Below are the maximum shift of a host atom and defect formation energy of 12 fluorine interstitials in crystals that contain selenium. They come from PBE+D3(BJ) calculations in VASP.

```
crystal   crystal structure                            defect  max. shift of a host atom (Å)  defect formation energy (eV)
WMo3Se8               P-6m2  F interstitial, cell of 37 atoms                           1.43                         1.610
W2Se3S                P-6m2  F interstitial, cell of 37 atoms                           0.19                         1.276
WMoSe2S2              P-6m2  F interstitial, cell of 25 atoms                           0.20                         0.861
WSe2               P6_3/mmc  F interstitial, cell of 25 atoms                           0.98                         0.065
PtSe2             CdI2 type  F interstitial, cell of 28 atoms                           0.18                         0.046
Mo2Se3S                P3m1  F interstitial, cell of 25 atoms                           0.98                        -0.294
Mo2SeS3                P3m1  F interstitial, cell of 25 atoms                           0.20                        -0.449
TaWSe2S2               P3m1  F interstitial, cell of 25 atoms                           0.12                        -0.671
TiSe2             CdI2 type  F interstitial, cell of 28 atoms                           0.46                        -0.912
SnSe2             CdI2 type  F interstitial, cell of 28 atoms                           1.69                        -1.517
TaSnSe4               P-3m1  F interstitial, cell of 25 atoms                           0.40                        -1.583
TiSeS                 P-6m2  F interstitial, cell of 25 atoms                           0.75                        -2.387
```

The maximum shift of a host atom does not follow the defect formation energy in any clear way here. The defect formation energy ranges from -2.387 eV for the F interstitial in TiSeS to 1.610 eV for the F interstitial in WMo3Se8. On average, the defect formation energy is 0.628 eV for the 5 crystals that contain tungsten. For the rest, it is -1.014 eV.

Defect energies are for neutral defects, with atoms exchanged with the pure elements.